## Computed formation energy and volume per atom of crystals that contain vanadium

Below are formation energy and volume per atom of 13 crystals that contain vanadium. They come from PBE+U calculations run in VASP 6.6.1.

| crystal | formation energy (eV/atom) | volume per atom (Å³) |
|---|---|---|
| K2LiVF6 (R-3m) | -3.222 | 13.7 |
| SmVO4 (I4_1/amd) | -3.194 | 14.5 |
| NaLiVF6 (P1) | -3.146 | 12.8 |
| Cs2Ti6V2O17 (C2/m) | -3.125 | 14.4 |
| Li4TiV3O10 (P-4m2) | -2.636 | 11.4 |
| Ca2V2CrO9 (P2_1) | -2.629 | 13.3 |
| Cs2VCu3F12 (C2/m) | -2.522 | 16.9 |
| CaV2Mn2O7 (Cmc2_1) | -2.506 | 11.2 |
| Sr2VIrO6 (C2/m) | -2.457 | 12.2 |
| LiV7O12 (C2/m) | -2.372 | 10.6 |
| ZrV6Pb2O18 (P1) | -2.333 | 12.4 |
| VCr2O6 (P4_2/mnm) | -2.213 | 10.2 |
| V4Mn3CuO12 (R-3) | -2.116 | 10.4 |

On the whole, the volume per atom drops as the formation energy rises. Cs2VCu3F12 and NaLiVF6 go against the tendency. The formation energy is higher for Cs2VCu3F12, at -2.522 eV/atom against -3.146 eV/atom. Its volume per atom is still larger, at 16.9 Å³ against 12.8 Å³. ZrV6Pb2O18 and CaV2Mn2O7 are another exception. ZrV6Pb2O18 has the higher formation energy, at -2.333 eV/atom against -2.506 eV/atom. Yet its volume per atom is larger, at 12.4 Å³ against 11.2 Å³. For the 10 crystals that contain oxygen, the mean formation energy is -2.558 eV/atom. For the rest it is -2.963 eV/atom.